# Crystals that contain nitrogen: minimum direct gaps

For 10 crystals that contain nitrogen, the minimum direct gaps were calculated in VASP with PBEsol+D3(BJ). The results are tabulated here. All structures had been relaxed with PBEsol prior to the calculations. Mean atomic mass: from the formula, not computed.

| crystal | minimum direct gap (eV) | mean atomic mass (u) |
|---|---|---|
| AlBN2 (P3m1) | 5.0 | 16 |
| Si3N4 (P6_3/m) | 4.3 | 20 |
| AlN (wurtzite) | 4.1 | 20 |
| Si5GeN8 (R-3m) | 2.4 | 23 |
| Si3Ge3N8 (C2) | 3.0 | 30 |
| ZnSiN2 (R3m) | 0.7 | 30 |
| MgGeN2 (Pna2_1) | 2.7 | 31 |
| Si5PbN8 (R-3m) | 1.1 | 33 |
| Ge3N4 (P6_3/m) | 1.9 | 39 |
| Ga5InN6 (Cm) | 1.3 | 46 |

In most cases, the minimum direct gap is smaller where the mean atomic mass is higher. Ge3N4 runs against this: its mean atomic mass is higher than that of ZnSiN2 (39 u against 30 u), yet its minimum direct gap is larger (1.9 eV against 0.7 eV).